Below you'll find elastic constant C44, basal-plane Drude plasma energy and Young's modulus for 10 crystals of space group P4/mmm. These are calculated values. I used the unnamed code with PBEsol.

| crystal | C44 (GPa) | basal-plane Drude plasma energy (eV) | Young's modulus (GPa) |
|---|---|---|---|
| Zn2CdCu | 40.1 | 8.526 | 69.2 |
| TiNb2Al | 62.4 | 4.361 | 113.2 |
| AuPd | 74.7 | 6.795 | 134.6 |
| Pt4SiGe | 57.3 | 5.784 | 175.9 |
| HfRu2Ge | 50.1 | 3.773 | 207.2 |
| Al2PtIr | 97.7 | 5.153 | 242.6 |
| TiNbRu2 | 92.0 | 5.199 | 244.7 |
| ZrTaB2 | 101.1 | 6.327 | 329.4 |
| ZrVC2 | 164.5 | 4.161 | 444.6 |
| TiTaC2 | 200.2 | 6.291 | 555.1 |

There is a rough trend. A higher elastic constant C44 mostly comes with a higher Young's modulus. HfRu2Ge and TiNb2Al are a counterexample. With 62.4 GPa against 50.1 GPa, TiNb2Al has the higher elastic constant C44. But its Young's modulus is lower: 113.2 GPa, against 207.2 GPa for HfRu2Ge.